Calculated mean nearest-neighbour distance and minimum direct gap of crystals that contain tellurium

In this exercise we examine 16 crystals that contain tellurium. The table reports their mean nearest-neighbour distance and minimum direct gap, each calculated with rev-vdW-DF2 as implemented in Quantum ESPRESSO.

```
crystal              mean nearest-neighbour distance (Å)  minimum direct gap (eV)
WTeSe (P3m1)                                      2.6242                     0.30
GeSb2Te3S (R3m)                                   2.8997                     0.34
Ga2TeSe (P-3m1)                                   2.5171                     0.37
Ge2Sn2TeSe2S (Pm)                                 2.6371                     0.37
Ge8Te2Se3S3 (Pm)                                  2.5371                     0.38
PbBi2Te4 (R-3m)                                   3.1528                     0.44
InGeTe3 (R-3)                                     2.6591                     0.47
Ge2Sn2TeS3 (Pm)                                   2.5842                     0.50
Sc2GeSb2Te7 (P-3m1)                               2.9574                     0.53
InGe2BiTe5 (P3m1)                                 2.9831                     0.61
W4Te2Se3S3 (P3m1)                                 2.5306                     0.86
W3MoTe8 (P-6m2)                                   2.7420                     0.90
PbTe (Cmcm)                                       3.0380                     0.96
MoTeSe (P6_3mc)                                   2.6119                     1.23
MoTeSe (P-3m1)                                    2.6072                     1.24
AlTe (C2/m)                                       2.6188                     1.60
```

No clear tendency links the minimum direct gap with the mean nearest-neighbour distance in this set of crystals. The mean nearest-neighbour distance ranges from 2.5171 Å for Ga2TeSe to 3.1528 Å for PbBi2Te4.